**Summary of density and maximum zone-centre phonon frequency without LO shift for crystals that contain arsenic**

Calculated values of density and maximum zone-centre phonon frequency without LO shift are given below for 16 crystals that contain arsenic. All calculations used PBEsol and were run in the unnamed plane-wave code.

| crystal | density (g/cm³) | max. phonon at Γ, no LO shift (cm⁻¹) |
|---|---|---|
| MgSn2As2 (R-3m) | 5.8 | 201.6 |
| ZnInAsTe (R3m) | 5.7 | 226.1 |
| Ba3As2O8 (R-3m) | 5.7 | 812.3 |
| Ga5SbAsP3 (R3m) | 4.8 | 358.8 |
| Al2InAs3 (P3m1) | 4.4 | 363.2 |
| In3AsPN (P3m1) | 5.7 | 485.8 |
| GaAs (wurtzite) | 5.3 | 263.4 |
| Al2In3As5 (Imm2) | 5.0 | 342.2 |
| AlGa2AsP2 (P3m1) | 4.0 | 424.8 |
| Mg4As2Te (P-6m2) | 3.0 | 415.1 |
| Zn4As2S (P3m1) | 4.7 | 385.5 |
| In2SbAs (P3m1) | 5.6 | 202.5 |
| Ga3InBAs5 (R3m) | 5.4 | 611.3 |
| AgSnAs (P4_2/mmc) | 6.6 | 279.1 |
| RbGe2AsBr2 (P-6m2) | 4.7 | 201.9 |
| Ga5Sb2As3 (Imm2) | 5.4 | 256.5 |

At the top of the range for density is AgSnAs, with 6.6 g/cm³. At the bottom is Mg4As2Te, with 3.0 g/cm³. The density shows no clear dependence on the maximum zone-centre phonon frequency without LO shift in these results. For the 3 entries that contain aluminium, the mean density is 4.5 g/cm³. The remaining entries have a mean of 5.3 g/cm³. Whether each of these crystals can actually be prepared is not shown by such calculations, and some of them are purely hypothetical.